Calculated ionisation energy, electron affinity and band gap for films that contain indium

This table holds the ionisation energy, electron affinity and band gap of 10 films that contain indium. The numbers come from PBEsol calculations run in SIESTA 5.4.2. Structure relaxation was a separate step. It used another method, r2SCAN.

| crystal | crystal structure | film | ionisation energy (eV) | electron affinity (eV) | band gap (eV) |
|---|---|---|---|---|---|
| AlGaIn2P4(010) | Cm | 4.0 Å | 5.56 | 3.6 | 1.971 |
| GaInAsN(11-20) | P3m1 | 3.7 Å | 5.29 | 3.4 | 1.915 |
| ScInN2(010) | Pmc2_1 | 18.3 Å | 5.15 | 3.9 | 1.235 |
| ScInO3(11-20) | P3m1 | 11.8 Å | 5.11 | 3.0 | 2.131 |
| AlGaInAs3(11-20) | P3m1 | 8.3 Å | 5.09 | 3.9 | 1.188 |
| In3AsP2(11-20) | P3m1 | 6.3 Å | 5.06 | 4.4 | 0.611 |
| AlInSbP(11-20) | R3m | 8.5 Å | 5.00 | 3.9 | 1.114 |
| GaIn4As5(11-20) | R3m | 6.4 Å | 4.96 | 4.5 | 0.497 |
| In3AsPN(11-20) | P3m1 | 6.0 Å | 4.84 | 4.4 | 0.456 |
| AlGaIn4N6(010) | Cm | 5.1 Å | 4.66 | 4.4 | 0.255 |

Crystals with a higher ionisation energy tend to have a larger band gap as well. Take GaInAsN(11-20) and ScInO3(11-20). The ionisation energy of GaInAsN(11-20) is higher (5.29 eV vs. 5.11 eV), but its band gap is smaller (1.915 eV vs. 2.131 eV). This goes against the trend. AlGaIn4N6(010) has the lowest ionisation energy of all entries. AlGaIn2P4(010) has the highest ionisation energy.